Calculations with WC in GPAW supply the electron affinity and ionisation energy of 8 films that contain sodium, which the following table sets side by side. A prior relaxation with PBEsol fixes the crystal structures used here.

```
crystal,crystal structure,film,electron affinity (eV),ionisation energy (eV)
Na3Bi(0001),P6_3/mmc,14.4 Å,2.7,2.8
Na3Li2Zn5Sb5(100),–,"11 Å, Li at the surface",4.1,4.1
Na3PS3O(001),–,"14 Å, O at the surface",2.4,4.8
NaBiS2(11-20),R-3m,4.0 Å,2.6,4.9
Na3PTeS3(001),–,"14 Å, Te at the surface",4.0,5.6
Na3PS4(001),–,"14 Å, S at the surface",3.3,5.7
Na3PSeS3(001),–,"14 Å, Se at the surface",3.6,5.8
NaCl(110),rock salt,11.9 Å,1.9,6.3
```

Between NaCl(110), at 1.9 eV, and Na3Li2Zn5Sb5(100), at 4.1 eV, lie the electron affinities of all the other crystals. In these crystals, the ionisation energy does not follow the electron affinity in any clear way.